This table contains 8 point defects in crystals that contain oxygen. Their defect formation energy, maximum gap near the Fermi level and maximum atomic spin moment were computed with r2SCAN in VASP 6.6.1.

\begin{tabular}{lrrrrr}
\hline
crystal & crystal structure & defect & defect formation energy (eV) & max. gap near the Fermi level (eV) & max. spin moment of an atom (μB) \\
\hline
LuVO4 & I4\_1/amd & V vacancy, cell of 35 atoms & 17.17 & 1.5 & 0.96 \\
Sc2AlInO6 & R3 & Al vacancy, cell of 39 atoms & 13.27 & 3.8 & 0.50 \\
MgGaInO4 & R3m & Mg-on-Ga antisite, cell of 28 atoms & 0.36 & 2.4 & 0.51 \\
ZnAl3GaCdO8 & R3m & Al vacancy, cell of 27 atoms & 12.13 & 2.6 & 0.53 \\
GaInCu2O4 & C2/m & Cu vacancy, cell of 31 atoms & 1.18 & 0.9 & 0.16 \\
Mg6NiO8 & Fm-3m & Mg vacancy, cell of 29 atoms & 9.29 & 1.4 & 0.28 \\
ScInCdO4 & R3m & Cd vacancy, cell of 48 atoms & 5.88 & 1.5 & 0.45 \\
MgZn7O8 & Amm2 & Zn vacancy (site 2 of 4), cell of 31 atoms & 6.04 & 1.4 & 0.36 \\
\hline
\end{tabular}

A general tendency is observed for the maximum gap near the Fermi level and the maximum atomic spin moment to rise together. One departure is seen for the Al vacancy in Sc2AlInO6, whose maximum gap near the Fermi level of 3.8 eV is larger than the 1.5 eV of the V vacancy in LuVO4, while its maximum atomic spin moment of 0.50 μB is smaller than the 0.96 μB of the V vacancy in LuVO4. The largest maximum gap near the Fermi level in the table is found for the Al vacancy in Sc2AlInO6 (3.8 eV), the smallest for the Cu vacancy in GaInCu2O4 (0.9 eV).

Only neutral defects are considered, and the exchange of atoms is taken to be with the pure elements.